The table below lists the ionisation energy and electron affinity of 10 sheets that contain selenium, calculated with HSEsol in VASP. The geometries used were taken from prior relaxations with PBE.

| crystal | ionisation energy (eV) | electron affinity (eV) |
|---|---|---|
| As4SeS5 | 6.56 | 3.5 |
| GaInSe2 | 6.46 | 4.2 |
| VSe2 | 6.27 | 5.2 |
| HfSe2 | 6.15 | 4.9 |
| InCuSe2 | 6.12 | 4.1 |
| As2Se3 | 6.11 | 3.5 |
| LaBiSeSO | 5.61 | 4.4 |
| WSe2 | 5.59 | 3.5 |
| WMo3Se8 | 5.45 | 5.4 |
| WMoTe2Se2 | 5.34 | 3.7 |

Across these crystals, the electron affinity gave no useful indication of the ionisation energy. The ionisation energy was highest for As4SeS5 (6.56 eV) and lowest for WMoTe2Se2 (5.34 eV). The mean ionisation energy was 5.46 eV among the 3 crystals that contain tungsten and 6.18 eV among the rest.